Mean nearest-neighbour distance and band gap of crystals that contain cadmium

This page collects 8 crystals that contain cadmium together with their mean nearest-neighbour distance and band gap, which we calculated with revTPSS using VASP 6.6.1. Note on the columns: the mean atomic mass follows from the formula alone and does not depend on the calculations.

```
crystal	structure	mean nearest-neighbour distance (Å)	band gap (eV)	mean atomic mass (u)
Sr2CdWO6	Fm-3m	2.152	2.89	56.7
MgCdSeS	P3m1	2.514	1.88	61.9
CdF2	fluorite	2.348	3.16	50.1
MgCdB2C2	Pmm2	1.895	0.00	30.4
CdSe	zinc blende	2.664	0.73	95.7
Y2CdSe4	P3m1	2.659	0.66	86.6
Sc2CdS4	spinel	2.547	1.06	47.2
Cd3HgTe4	P-43m	2.840	0.46	131.0
```

Of all the crystals in the table, Cd3HgTe4 has the largest mean nearest-neighbour distance at 2.840 Å, while MgCdB2C2 has the smallest at 1.895 Å. There is a general tendency for the mean nearest-neighbour distance to be larger in crystals whose mean atomic mass is higher, with some exceptions. The tendency does not hold for Sr2CdWO6 and Sc2CdS4. Although the mean atomic mass of Sr2CdWO6 is higher (56.7 u against 47.2 u), its mean nearest-neighbour distance is smaller than that of Sc2CdS4 (2.152 Å against 2.547 Å).